Crystals of three elements with their computed band gap and effective electron mass

We calculated the band gap and effective electron mass for 9 crystals of three elements using PBE+SOC in SIESTA, and the results are gathered in the table. The crystal structures were relaxed beforehand with PBEsol, a different method from the one used for the values here. Keep in mind that the mean atomic mass is simply worked out from the formula and is not an output of the calculations.

| crystal | structure | band gap (eV) | electron mass (mₑ) | mean atomic mass (u) |
|---|---|---|---|---|
| Si2Ge3Sn | Cc | 0.4 | 0.24 | 65 |
| ZnCdSe2 | P3m1 | 0.8 | 0.09 | 84 |
| Si2SnO6 | C2 | 3.4 | 0.61 | 30 |
| Si2GeO6 | C2 | 4.7 | 0.57 | 25 |
| CsNaH2 | R-3m | 2.1 | 0.47 | 39 |
| MgCdTe2 | P3m1 | 1.3 | 0.12 | 98 |
| CdSnSe2 | R3m | 0.6 | 0.15 | 97 |
| MgCdSe2 | P3m1 | 1.5 | 0.13 | 74 |
| Ga2InP3 | I-4m2 | 1.4 | 0.12 | 58 |

The largest effective electron mass in the table belongs to Si2SnO6, at 0.61 mₑ. At the other end, ZnCdSe2 has the smallest effective electron mass, at 0.09 mₑ. There is a general tendency for a larger effective electron mass to go with a lower mean atomic mass. Do not expect it to hold for every pair. A case that breaks the pattern is CdSnSe2. Its effective electron mass of 0.15 mₑ is larger than the 0.12 mₑ of Ga2InP3, and yet its mean atomic mass, at 97 u, is higher than the 58 u of Ga2InP3. If you separate out the 3 crystals that contain silicon, their mean effective electron mass comes to 0.47 mₑ. The remaining crystals have a mean of 0.18 mₑ.